# Crystals that contain selenium, calculated band gaps

For 11 crystals that contain selenium, band gaps were calculated with revTPSS using VASP 6.6.1 and are tabulated below. Structures were relaxed beforehand with HSE06. Unlike the other columns, the mean atomic mass is taken from the formula.

```
crystal    structure  band gap (eV)  mean atomic mass (u)
InCdSbSe         R3m            0.0                106.99
InCoAgSe3         Cm            0.2                 86.42
GaCdSbSe         R3m            0.3                 95.72
MgInAgSe3         Cm            0.4                 80.65
AlCdSbSe         R3m            0.6                 85.03
Ag2SiSe3      Cmc2_1            0.7                 80.12
Mg6Te5Se        C2/m            0.8                 71.90
Cd4TeSeS2        I-4            0.9                 90.04
Cd2SeS         I-42d            1.0                 83.96
CuBSe2         I-42d            1.4                 58.07
ZnSe             R3m            1.5                 72.18
```

Where the band gap is larger, the mean atomic mass is mostly lower. Cd4TeSeS2 is an exception: its band gap is larger than that of MgInAgSe3 (0.9 eV against 0.4 eV), yet its mean atomic mass is higher (90.04 u against 80.65 u). ZnSe has the largest band gap (1.5 eV), InCdSbSe the smallest band gap (0.0 eV).